I ran LDA calculations in VASP on 18 crystals of four elements to get their densities of states near the Fermi level. The table gives the results. Before these calculations I relaxed the structures with PBEsol. I did not calculate the mean atomic mass. It comes from the chemical formula alone.

\begin{tabular}{lrr}
\hline
crystal & DOS within 0.2 eV of the Fermi level (states/eV per atom) & mean atomic mass (u) \\
\hline
ZrNbSi2N4 (Cmmm) & 0.39 & 37.04 \\
Sr2VCoO6 (P4/mmm) & 0.43 & 38.11 \\
Si4Ge2SnC3 (I-4m2) & 0.14 & 41.23 \\
ZrNbGe2O6 (Pmm2) & 0.22 & 42.54 \\
NaSr2NbS6 (Fm-3m) & 0.78 & 48.35 \\
Li2GaPTe (P4/mmm) & 0.26 & 48.44 \\
Sc6AlHgC2 (P4/mmm) & 0.78 & 52.13 \\
Zr2FePbO6 (P4/mmm) & 0.52 & 54.15 \\
SrTi2PbS6 (P4/mmm) & 0.30 & 58.29 \\
HfTi3Si3Ge (Pm) & 0.29 & 59.87 \\
Hf2Ti2NbN5 (Imm2) & 0.42 & 61.57 \\
ZrCuSiAs (P4/nmm) & 0.19 & 64.44 \\
GaInAsN (P3m1) & 0.11 & 68.37 \\
RbHf2PCl6 (P4/mmm) & 1.10 & 68.61 \\
TiCo3Rh3Mo (P4mm) & 0.82 & 78.67 \\
InAgSeS (R3m) & 0.28 & 83.43 \\
SnPbTeO2 (I4mm) & 0.30 & 97.10 \\
YPt2SnP (P4/nmm) & 0.42 & 125.75 \\
\hline
\end{tabular}

In this set the density of states near the Fermi level does not follow the mean atomic mass in any clear way. Mean density of states near the Fermi level: 0.22 states/eV per atom over the 3 crystals that contain germanium, 0.47 states/eV per atom over the rest.